# Table of electron affinity, band gap and ionisation energy for films with (100) faces

Each row of the table corresponds to one of 9 films with (100) faces and gives its electron affinity, band gap and ionisation energy. The values were calculated with PBE using CP2K. The geometries come from an earlier relaxation with PBEsol and were kept as they were for the present calculations.

| crystal | crystal structure | film | electron affinity (eV) | band gap (eV) | ionisation energy (eV) |
|---|---|---|---|---|---|
| ZnCl2(100) | Pna2_1 | 12.8 Å | 3.881 | 3.212 | 7.094 |
| AlBN2(100) | Pmn2_1 | 12.7 Å | 2.199 | 2.886 | 5.086 |
| WO3(100) | P4/ncc | 5.3 Å | 5.909 | 2.564 | 8.473 |
| TiO2(100) | rutile | 11.5 Å | 5.585 | 2.021 | 7.606 |
| Sc2TeSe2(100) | I-4m2 | 4.1 Å | 4.338 | 1.266 | 5.604 |
| In3SbP2(100) | I-4m2 | 4.3 Å | 3.700 | 1.072 | 4.772 |
| BaZnAsF(100) | P4/nmm | 4.2 Å | 2.955 | 1.028 | 3.983 |
| TaBiTe4(100) | Pmn2_1 | 7.7 Å | 4.257 | 0.526 | 4.783 |
| Ga2InAs2P(100) | Imm2 | 6.1 Å | 4.604 | 0.302 | 4.906 |

The ionisation energies and electron affinities in the table broadly rise together, so that a crystal with a higher ionisation energy usually also has a larger electron affinity. An example that runs the other way is ZnCl2(100), whose ionisation energy of 7.094 eV is higher than the 4.906 eV of Ga2InAs2P(100), while its electron affinity, 3.881 eV, is smaller than the 4.604 eV found for Ga2InAs2P(100). A further exception is AlBN2(100), which has a higher ionisation energy than In3SbP2(100) (5.086 eV against 4.772 eV), yet its electron affinity, at 2.199 eV, is smaller than that of In3SbP2(100), which is 3.700 eV. The electron affinity ranges from 2.199 eV for AlBN2(100) up to 5.909 eV for WO3(100).